Calculated density of states near the Fermi level and degree of spin polarisation near the Fermi level for crystals that contain iron

What follows are calculated density of states near the Fermi level and degree of spin polarisation near the Fermi level for 10 crystals that contain iron. I did the calculations in VASP at the BLYP level. All structures had been relaxed with PBEsol first, and I used them as they were.

```
crystal             DOS within 0.2 eV of the Fermi level (states/eV per atom)  degree of spin polarisation (%)
Li2FeO2 (Immm)                                                            0.3                              100
NbZn2Fe (P4/mmm)                                                          0.6                               22
Ti3Fe5 (Im-3m)                                                            0.6                               43
Fe3Sn (P6_3/mmc)                                                          0.7                               11
FeRhGe (P-62m)                                                            0.7                               56
Fe4CoPt5 (P4/mmm)                                                         0.7                               44
Fe2B (I4/mcm)                                                             0.8                               16
Fe2Ge (P6_3/mmc)                                                          1.0                               41
FeGe (P6_3/mmc)                                                           1.1                               60
FeGe (zinc blende)                                                        2.0                               72
```

Of all the crystals here, FeGe (zinc blende) has the highest density of states near the Fermi level, 2.0 states/eV per atom, and Li2FeO2 the lowest density of states near the Fermi level, 0.3 states/eV per atom. In this table, degree of spin polarisation near the Fermi level does not follow density of states near the Fermi level in any consistent direction. If I take only the 4 crystals that contain germanium, the density of states near the Fermi level averages 1.2 states/eV per atom. The others average 0.6 states/eV per atom.